## On the mean nearest-neighbour distance and surface energy of films that contain germanium

Here I collect 12 films that contain germanium together with their mean nearest-neighbour distance and surface energy. All values come from my own rigid-ion Morse calculations in LAMMPS 22 Jul 2025.

```
crystal,crystal structure,film,mean nearest-neighbour distance (Å),surface energy (J/m²)
Li2ZnGeO4(010),C2/m,7.3 Å,1.88,1.794
Mg2Ge3O8(100),C2/m,4.9 Å,1.87,0.948
TiGeO4(010),Cmmm,9.6 Å,1.87,1.775
MgGeO3(100),Pnma,7.7 Å,1.86,1.886
Ca2Ge3O8(110),C2/m,10.3 Å,1.86,1.301
GeSnO4(100),I-4m2,5.8 Å,1.85,1.645
ZnGeO3(100),Pnma,5.1 Å,1.84,1.584
ZrGeO4(010),P2_1/c,7.0 Å,1.83,2.205
GeO2(001),Pbcn,7.3 Å,1.81,2.031
Li2GeO3(100),Cmc2_1,4.8 Å,1.77,0.724
Si3GeO8(001),Immm,9.1 Å,1.74,1.938
Li4SiGeO6(010),Cm,4.7 Å,1.73,0.765
```

If we sort the table by surface energy, Li2GeO3(100) comes at one end with 0.724 J/m² and ZrGeO4(010) at the other with 2.205 J/m². In this set, the surface energy and the mean nearest-neighbour distance appear to vary independently of each other. If I average the surface energy over the 3 crystals that contain lithium, I get 1.094 J/m². For the rest the mean is 1.701 J/m².